Films that contain sulfur: band gap, electron affinity and ionisation energy

For 12 films that contain sulfur, the band gap, electron affinity and ionisation energy were calculated with HSE06@PBE, using GPAW. The results are given in the following table. Before these calculations, the structures were relaxed with r2SCAN.

| crystal | crystal structure | film | band gap (eV) | electron affinity (eV) | ionisation energy (eV) |
|---|---|---|---|---|---|
| GaInS3(11-20) | R3c | 6.4 Å | 2.13 | 4.766 | 6.897 |
| Ag2S(010) | Cmcm | 13.9 Å | 2.44 | 4.265 | 6.707 |
| ZnGa2S4(101) | I-42m | 9.3 Å | 3.20 | 3.877 | 7.079 |
| AgGaS2(110) | I-42d | 6.1 Å | 3.04 | 3.721 | 6.760 |
| PbSnS2(010) | Amm2 | 10.3 Å | 1.53 | 3.708 | 5.235 |
| Pb7SeS6(110) | C2/m | 8.3 Å | 1.77 | 3.365 | 5.133 |
| Mg2SnS3(10-10) | P-3m1 | 13.1 Å | 1.66 | 2.981 | 4.638 |
| Mg4Se3S(11-20) | P-6m2 | 8.9 Å | 3.16 | 2.894 | 6.051 |
| Ca3SeS2(11-20) | P-6m2 | 4.0 Å | 3.74 | 2.162 | 5.903 |
| SrS(110) | rock salt | 8.5 Å | 3.14 | 1.753 | 4.893 |
| Li2S(11-20) | P6_3/mmc | 7.8 Å | 4.25 | 1.512 | 5.763 |
| Rb2S(111) | antifluorite | 4.5 Å | 2.47 | 1.114 | 3.580 |

Of the crystals in the table, GaInS3(11-20) had the largest electron affinity, at 4.766 eV, and Rb2S(111) the smallest, at 1.114 eV. On the whole, the ionisation energy increased with the electron affinity, so that crystals with a larger electron affinity mostly had a higher ionisation energy. This did not hold for Mg2SnS3(10-10) and Li2S(11-20). The electron affinity of Mg2SnS3(10-10), 2.981 eV, exceeded that of Li2S(11-20), 1.512 eV, but the ionisation energy of Mg2SnS3(10-10) was lower, at 4.638 eV against 5.763 eV. Averaged over the 3 crystals that contain gallium, the electron affinity was 4.121 eV, compared with 2.639 eV for the remaining crystals. For AgGaS2(110) and PbSnS2(010), the electron affinity nearly coincided (3.721 eV against 3.708 eV), but the ionisation energy did not (6.760 eV against 5.235 eV).